We calculated the volume per atom, density of states near the Fermi level and density of 20 crystals that contain silver with LDA, using SIESTA 5.4.2, and the results are collected in the table.

```
crystal              volume per atom (Å³)  DOS within 0.2 eV of the Fermi level (states/eV per atom)  density (g/cm³)
AlCu2AgTe4 (I-42m)                 26.703                                                       0.61              6.0
AgSn (I4_1/amd)                    20.442                                                       0.34              9.2
SrGa2Ag3 (P6/mmm)                  19.707                                                       0.48              7.7
InCuAgSn (Pmn2_1)                  19.282                                                       0.35              8.7
ScAg (CsCl type)                   18.519                                                       0.83              6.9
In3Ag7 (P3m1)                      18.097                                                       0.32             10.1
Ag2Au3Sn (C2/m)                    17.590                                                       0.23             14.6
CuAg2Sn (P3m1)                     17.052                                                       0.33              9.7
Al4CuAg (P4/mmm)                   17.027                                                       0.29              4.5
LiAg2Sn (Heusler)                  17.016                                                       0.22              8.3
Ag3Pd3Sn2 (Pm)                     16.327                                                       0.34             11.2
Ag3Au (Cu3Au type)                 16.325                                                       0.30             13.2
AlAg (Cmmm)                        15.967                                                       0.26              7.0
AgMo3 (Cu3Au type)                 15.123                                                       0.60             10.9
Ti2CuAg (P4mm)                     14.562                                                       0.56              7.6
AlCuAg2 (I-4m2)                    14.394                                                       0.29              8.8
AlNiAgPt (Pmmm)                    13.485                                                       0.27             12.0
Al2CoAg (P4/mmm)                   13.215                                                       0.57              6.9
Al4Ni2AgRh (P4/mmm)                12.763                                                       0.42              7.1
TiCu4Ag (F-43m)                    12.515                                                       0.67              9.1
```

- The volume per atom spans from 12.515 Å³ for TiCu4Ag up to 26.703 Å³ for AlCu2AgTe4.
- Knowing the density of a crystal in this table tells us little about its volume per atom.
- We use the fact that density is the mean atomic mass over the volume per atom. Taking the mass in u and the volume in Å³, the density in g/cm³ is this ratio multiplied by 1.6605.
- A close match in density does not guarantee one in volume per atom. AgSn and TiCu4Ag, at 9.2 g/cm³ and 9.1 g/cm³, have volumes per atom of 20.442 Å³ and 12.515 Å³.

LDA usually gives volumes slightly smaller than measured, and so densities that are slightly too high. It should be said that such calculations cannot tell us whether each of these crystals can actually be made. Some are known only on paper.